The elastic constant C44 and elastic constant C12 below are computed values. We got them with PET-OMat-S in UPET 0.3.1, for 11 crystals of two elements.

| crystal | C44 (GPa) | C12 (GPa) |
|---|---|---|
| Nb3Al (Pm-3n) | 31.25 | 125.5 |
| CoPt (NiAs type) | 77.62 | 145.4 |
| Al3Co (P6_3/mmc) | 56.28 | 134.0 |
| Be12Pt (I4/mmm) | 17.68 | 65.6 |
| Co7Ir (P-6m2) | 84.73 | 127.6 |
| Mg7Pd3 (Im-3m) | 17.33 | 45.0 |
| Ti3W5 (R32) | 73.76 | 166.4 |
| Pt4Mo (I4/m) | 136.62 | 188.4 |
| Ca2Ge (antifluorite) | 17.62 | 12.4 |
| MnSe (wurtzite) | 15.38 | 31.7 |
| HfCo3 (R-3m) | 45.34 | 122.3 |

Put the elastic constant C12 next to the elastic constant C44. Mostly, when one goes up, so does the other. Here's an exception. The elastic constant C12 of Ti3W5, 166.4 GPa, is higher than the 127.6 GPa of Co7Ir. Even so, the elastic constant C44 of Ti3W5 is lower: 73.76 GPa, where Co7Ir has 84.73 GPa. Which crystal has the highest elastic constant C12? That's Pt4Mo, at 188.4 GPa. The lowest belongs to Ca2Ge, at 12.4 GPa.